Here we have 11 crystals of space group P-4m2 that contain nitrogen, and for each of them the volume per atom, maximum zone-centre phonon frequency without LO shift and minimum optical phonon frequency as calculated with SevenNet-l3i5. The calculations were run in SevenNet.

```
crystal    volume per atom (Å³)  max. phonon at Γ, no LO shift (cm⁻¹)  min. optical phonon at Γ (cm⁻¹)
La2I2NCl                   29.2                                294.73                             −170
HfTiN2F2                   11.0                                595.34                             −143
Cu2NF                      12.0                                538.71                              −71
In4Sb3N                    29.9                                313.05                               32
Cu2BrN                     16.9                                526.28                               63
KNaZrN2                    20.1                                519.13                               73
AlGaIn2N4                  13.5                                662.91                               97
Hf3Ti5N8                   10.5                                575.77                              100
Ga3InN4                    12.8                                639.01                              108
GaSbN2                     14.7                                558.51                              125
TiAlN2                     11.5                                619.15                              249
```

The volume per atom and the maximum zone-centre phonon frequency without LO shift tend to run against each other. Where the volume per atom is larger, the maximum zone-centre phonon frequency without LO shift is mostly lower. AlGaIn2N4 does not fit this tendency: its volume per atom is larger than that of Hf3Ti5N8 (13.5 Å³ against 10.5 Å³), yet its maximum zone-centre phonon frequency without LO shift is higher (662.91 cm⁻¹ against 575.77 cm⁻¹). The volume per atom spans from 10.5 Å³ for Hf3Ti5N8 up to 29.9 Å³ for In4Sb3N.

One point about the table: negative values are the usual way of writing imaginary frequencies, and their presence means the structure is not stable in this form.